The table lists the density and band gap of 17 crystals of four elements, calculated with LDA in CP2K 2026.2. Note on the mass column: these values follow from the formulas and are not calculated results.

\begin{tabular}{lrrr}
\hline
crystal & density (g/cm³) & band gap (eV) & mean atomic mass (u) \\
\hline
GaB7PN7 (Imm2) & 2.791 & 0.0 & 17.15 \\
Mg4Te2SeS (Amm2) & 3.397 & 1.5 & 57.93 \\
Cr2AlCuS6 (R3) & 4.028 & 0.0 & 38.69 \\
AlInTeSe (Pm) & 4.999 & 0.6 & 87.09 \\
ScAlCu2O4 (P2/m) & 5.000 & 2.0 & 32.88 \\
CsKAg2O2 (Immm) & 5.040 & 1.5 & 69.96 \\
Al3Ga2InN6 (P31m) & 5.133 & 2.3 & 34.94 \\
Sc2GeTe2Se2 (R3m) & 5.181 & 0.0 & 82.24 \\
Sc2GaInO6 (R-3) & 5.537 & 3.7 & 37.04 \\
Y2GaInO6 (P-6m2) & 5.911 & 2.3 & 45.83 \\
CdCu2SnTe4 (I-42m) & 6.212 & 0.0 & 108.58 \\
Sc6InBiN8 (C2/m) & 6.246 & 0.0 & 44.10 \\
ScInGe2Te5 (P3m1) & 6.307 & 0.0 & 104.78 \\
SbAs3Te3Se3 (Pm) & 6.313 & 0.0 & 96.62 \\
Cd2Hg2SeS3 (P3m1) & 6.547 & 0.0 & 100.14 \\
Mo2TeSe2S (Pm) & 6.968 & 0.5 & 84.92 \\
Hg5TeSe2S2 (Imm2) & 8.073 & 0.0 & 135.26 \\
\hline
\end{tabular}

The density mostly follows the mean atomic mass: crystals with a higher mean atomic mass generally show a higher density. An exception can be seen in AlInTeSe and Sc6InBiN8. With a mean atomic mass of 87.09 u against 44.10 u, AlInTeSe has the higher mean atomic mass, and still its density is lower: 4.999 g/cm³ against 6.246 g/cm³ for Sc6InBiN8. With a volume per atom of 28.9 Å³, the atoms of AlInTeSe are spread more widely than those of Sc6InBiN8 at 11.7 Å³. This is why AlInTeSe is the less dense of the two even though its atoms are heavier. The comparison of Mg4Te2SeS with Al3Ga2InN6 shows the same kind of departure. Although Mg4Te2SeS has a higher mean atomic mass than Al3Ga2InN6 (57.93 u versus 34.94 u), its density is lower, 3.397 g/cm³ as opposed to 5.133 g/cm³. For Mg4Te2SeS the lower density follows from the space its atoms occupy. Each atom has 28.3 Å³, while in Al3Ga2InN6 each has 11.3 Å³, and this outweighs the heavier atoms of Mg4Te2SeS. The highest density belongs to Hg5TeSe2S2, at 8.073 g/cm³. The lowest density belongs to GaB7PN7, at 2.791 g/cm³.